# Crystals of space group P-6m2: density and elastic constant C33

This screening covers 15 crystals of space group P-6m2. For each crystal, the density and elastic constant C33 were computed at the MACE-MPA-0 level using MACE 0.3.16.

| crystal | density (g/cm³) | C33 (GPa) |
|---|---|---|
| LiAl7 | 2.474 | 103.20 |
| InSb2P3 | 4.524 | 85.80 |
| Ba6GeTeN2 | 5.300 | 43.06 |
| Ti12TlSnPb2 | 7.397 | 189.21 |
| TbSnAs | 7.887 | 74.34 |
| ZrTaAlC | 8.241 | 247.06 |
| Cr3Fe3Ge2 | 8.279 | 240.87 |
| Fe3Mo3Sn2 | 9.236 | 213.28 |
| ScTaNO | 9.833 | 518.51 |
| LiCo6Bi4 | 10.570 | 96.96 |
| Ru4GeSn | 10.955 | 334.69 |
| Cu6RhIr | 11.099 | 274.81 |
| PdPtRu2Si2 | 11.288 | 369.82 |
| Co6RuW | 11.458 | 469.64 |
| Ta6AlSiC4 | 12.720 | 385.33 |

Of all crystals listed, Ta6AlSiC4 has the highest density (12.720 g/cm³). LiAl7 has the lowest density (2.474 g/cm³). In this table, elastic constant C33 and density mostly rise together. A few crystals may depart from this.

ZrTaAlC and LiCo6Bi4 run against this trend. ZrTaAlC has the higher elastic constant C33 (247.06 GPa against 96.96 GPa). Yet its density is lower, at 8.241 g/cm³ against 10.570 g/cm³. Another exception is found for LiAl7 and TbSnAs. The elastic constant C33 of LiAl7 is higher, at 103.20 GPa compared with 74.34 GPa for TbSnAs. Yet the density of LiAl7 is lower, at 2.474 g/cm³ compared with 7.887 g/cm³. Averaged over the 3 crystals that contain ruthenium, the density is 11.234 g/cm³. Averaged over the rest, it is 8.130 g/cm³.